We calculated the formation energy and density of 12 crystals that contain zirconium. The method was PBEsol, and the runs were done in VASP. One column is different. The mean atomic mass comes from the formula, not from the calculations.

| crystal | structure | mean atomic mass (u) | formation energy (eV/atom) | density (g/cm³) |
|---|---|---|---|---|
| Zr3As | P6_3/mmc | 87 | -0.455 | 7.42 |
| Zr3Ge3N8 | R-3m | 43 | -0.714 | 6.06 |
| Zr2NiPtGe2 | P-4m2 | 97 | -0.920 | 9.01 |
| ZrBe12 | I4/mmm | 15 | -0.164 | 2.85 |
| ZrHfV2Re2 | Imm2 | 124 | -0.391 | 12.59 |
| BaLa2ZrO6 | P2_1/c | 60 | -3.247 | 5.96 |
| ZrNbCN | P4/nmm | 53 | -1.288 | 7.62 |
| ZrVN2 | P3m1 | 43 | -1.500 | 6.99 |
| ZrHf3O8 | C222 | 63 | -3.616 | 7.53 |
| Zr2CrMo5N8 | P2/m | 52 | -0.846 | 8.51 |
| Zr3CN | R3m | 60 | -1.209 | 6.75 |
| ZrGeO4 | P2_1/m | 38 | -2.565 | 5.54 |

ZrBe12 has the highest formation energy here, -0.164 eV/atom. ZrHf3O8 has the lowest, -3.616 eV/atom. Sorting by density does not sort the formation energy. The two look unrelated in this set of crystals. The density of Zr3Ge3N8 is 6.06 g/cm³. That of BaLa2ZrO6 is 5.96 g/cm³, nearly the same. But their formation energy values, -0.714 eV/atom and -3.247 eV/atom, are clearly apart.